Below are the density, Fermi velocity and volume per atom of 10 crystals of two elements, each obtained from a PBE calculation in VASP 6.6.1.

```
crystal  structure  density (g/cm³)  mean Fermi velocity (×10⁵ m/s)  volume per atom (Å³)
AlCd2       I4/mmm            6.612                          12.452                21.081
MgHg          R-3m            8.191                          10.847                22.795
YP2         P6/mmm            4.459                           9.405                18.725
CuW         P4/mmm           14.567                           4.898                14.107
PdRu     CsCl type           11.693                           4.653                14.733
ZrH       P4_2/mmc            5.845                           3.496                13.101
MnAs     NiAs type            6.724                           3.479                16.034
TiTa          Cmmm           10.753                           3.463                17.667
Ti2C          R-3m            4.501                           2.860                13.249
Co3Ru        P-6m2            9.821                           2.805                11.746
```

For AlCd2 the Fermi velocity is 12.452 ×10⁵ m/s, the highest Fermi velocity listed. For Co3Ru it is 2.805 ×10⁵ m/s, the lowest Fermi velocity listed. Where the Fermi velocity is higher, the volume per atom is usually larger too. CuW has a higher Fermi velocity than TiTa (4.898 ×10⁵ m/s against 3.463 ×10⁵ m/s). Its volume per atom is nevertheless smaller: 14.107 Å³ against 17.667 Å³. Similar Fermi velocity, different volume per atom: ZrH with 3.496 ×10⁵ m/s and 13.101 Å³, TiTa with 3.463 ×10⁵ m/s and 17.667 Å³.